Computed band gap, surface energy and ionisation energy of films that contain mercury

Below are the band gap, surface energy and ionisation energy of 12 films that contain mercury. All values come from PBEsol calculations run in Quantum ESPRESSO.

```
crystal,crystal structure,film,band gap (eV),surface energy (J/m²),ionisation energy (eV)
HgTe(110),zinc blende,11.5 Å,0.4,0.19,4.8
CdHgSeS(11-20),R3m,8.5 Å,1.0,0.27,5.6
MgHg2SeS2(100),I-4m2,4.2 Å,1.5,0.27,5.6
Zn3CdHgSe5(100),Imm2,4.1 Å,1.7,0.28,5.5
MgZnHg3Te5(100),Imm2,9.1 Å,1.0,0.22,5.1
Hg4TeSeS2(010),Cm,8.6 Å,0.6,0.14,5.3
ZnHgSe2(10-10),P6_3mc,3.6 Å,0.9,0.23,5.4
Hg5SeS4(100),I-4m2,8.4 Å,0.6,0.21,5.4
ZnCdHgTe3(100),Imm2,9.0 Å,1.1,0.25,5.1
MgHg4S5(100),I-4m2,4.1 Å,1.3,0.25,5.6
CdHg2Te3(010),Imm2,6.9 Å,1.0,0.19,5.1
MgHgTeSe(11-20),R3m,4.4 Å,1.8,0.24,5.6
```

Crystals with a larger band gap tend to have a higher surface energy as well, though not without exception. MgHgTeSe(11-20) is an exception to this: its band gap is larger than that of CdHgSeS(11-20) (1.8 eV against 1.0 eV), yet its surface energy is lower (0.24 J/m² against 0.27 J/m²). Likewise, CdHg2Te3(010) has a larger band gap than ZnHgSe2(10-10) (1.0 eV and 0.9 eV), while its surface energy of 0.19 J/m² is lower than the 0.23 J/m² found for ZnHgSe2(10-10).